Using SIESTA 5.4.2 at the PW91 level, we calculated the density, volume per atom and density of states near the Fermi level of 10 crystals that contain silver. The results are tabulated below.

```
crystal  structure  density (g/cm³)  volume per atom (Å³)  DOS within 0.2 eV of the Fermi level (states/eV per atom)
YAg2B2C     I4/mmm            6.707                  14.0                                                      0.261
AgIrRu2       C2/m           13.962                  14.9                                                      1.431
AgPt2Ir       C2/m           18.148                  15.8                                                      1.406
AlAg     NiAs type            6.502                  17.2                                                      0.343
CuAgHg        Imma           11.892                  17.3                                                      0.307
TiAg     CsCl type            7.327                  17.6                                                      0.880
AgAu        P4/mmm           14.079                  18.0                                                      0.245
CdAg     CsCl type            9.507                  19.2                                                      0.257
ScAg     CsCl type            6.300                  20.1                                                      0.843
InAg        P4/mmm            8.640                  21.4                                                      0.349
```

In this table, the density and the volume per atom show no clear relationship. Dividing the mean atomic mass by the volume per atom gives the density. The factor 1.6605 converts from u per Å³ to g/cm³. The density ranges from 6.300 g/cm³ for ScAg to 18.148 g/cm³ for AgPt2Ir. Although the density of AgIrRu2 (13.962 g/cm³) is close to that of AgAu (14.079 g/cm³), their volume per atom differs markedly: 14.9 Å³ against 18.0 Å³.